## Listing of change in volume per atom and maximum gap near the Fermi level for point defects in crystals that contain oxygen

The table lists change in volume per atom and maximum gap near the Fermi level for 13 point defects in crystals that contain oxygen, calculated with r2SCAN in the unnamed code.

```
crystal   crystal structure                      defect  change in volume (%)  max. gap near the Fermi level (eV)
Si3SnO8                Immm  Ga-doped, cell of 48 atoms                 1.778                                4.41
LaAlO3                 R-3c  As-doped, cell of 40 atoms                 3.586                                2.86
Ga4GeO8                C2/m   S-doped, cell of 39 atoms                 1.485                                2.84
GeSnO4                   Pc  Al-doped, cell of 24 atoms                 2.062                                2.53
PbSb2O6               P-31m  Sn-doped, cell of 54 atoms                −1.111                                2.51
MgGeSnO5               Amm2   N-doped, cell of 48 atoms                 0.954                                2.01
CuScO2             P6_3/mmc                     6.25% P                 0.803                                1.67
ScVO4                I4_1/a  Mn-doped, cell of 24 atoms                −0.351                                1.63
LiNbO3                  R3c  Cu-doped, cell of 40 atoms                 0.800                                1.62
WO3                  P4/nmm   V-doped, cell of 32 atoms                −0.793                                1.35
GaInO3                   Cm  As-doped, cell of 30 atoms                 6.761                                0.92
Mg6CdO7                R-3m                    14.3% Cl                24.070                                0.88
ZnO             zinc blende   P-doped, cell of 32 atoms                 3.520                                0.61
```

No clear trend links change in volume per atom to maximum gap near the Fermi level in this table.